For 14 crystals of the CsCl type, electron mean free path at 300 K, shear modulus and electron–phonon coupling constant were calculated with PBEsol, using the unnamed plane-wave code. The results are collected below.

```
crystal  electron mean free path at 300 K (nm)  shear modulus (GPa)  electron–phonon coupling λ
LiAg                                        14                 14.6                       0.394
LiLu                                         5                 22.7                       0.317
MgSc                                         4                 30.0                       0.334
MgAu                                        17                 32.0                       0.369
ScAg                                         5                 32.3                       0.385
InPd                                         8                 33.6                       0.551
ScCd                                         5                 36.1                       0.258
GaNi                                         9                 48.0                       0.493
ZrRu                                        32                 84.9                       0.171
GaRu                                         6                103.3                       0.568
HfRu                                        47                104.6                       0.115
ZrOs                                        49                105.3                       0.128
TiRu                                        34                116.9                       0.140
RuSi                                        43                123.6                       0.152
```

No crystal in the table exceeds the shear modulus of RuSi, 123.6 GPa, and none falls below that of LiAg, 14.6 GPa. In general, the shear modulus increases with the electron mean free path at 300 K, though not in every case. The trend does not always hold. LiAg has a longer electron mean free path at 300 K than ScCd (14 nm against 5 nm), yet its shear modulus is lower: 14.6 GPa compared with 36.1 GPa.